# Calculated elastic constant C13 and Poisson's ratio of crystals of two elements

The table lists elastic constant C13 and Poisson's ratio for 13 crystals of two elements, calculated with PBEsol in the unnamed code.

```
crystal  structure  C13 (GPa)  Poisson's ratio
TaRe2    CdI2 type        223           0.3090
TaN       wurtzite        220           0.3772
Cu2Ir       I4/mmm        195           0.3420
TaW2        I4/mmm        190           0.3026
MnB       I4_1/amd        170           0.2222
V8Pt        I4/mmm        164           0.3523
CuRu3        P-6m2        159           0.2913
LiAu8       I4/mmm        143           0.4162
Al3Mo2      I4/mmm        114           0.3147
Al2Ir        P-62m         99           0.3085
MgO       P4_2/mnm         96           0.3523
Sc2Ge     P6_3/mmc         40           0.3016
Ge3C         P-3m1         40           0.2525
```

Of all crystals here, LiAu8 has the highest Poisson's ratio and MnB the lowest. The Poisson's ratio does not follow the elastic constant C13 in any clear way here.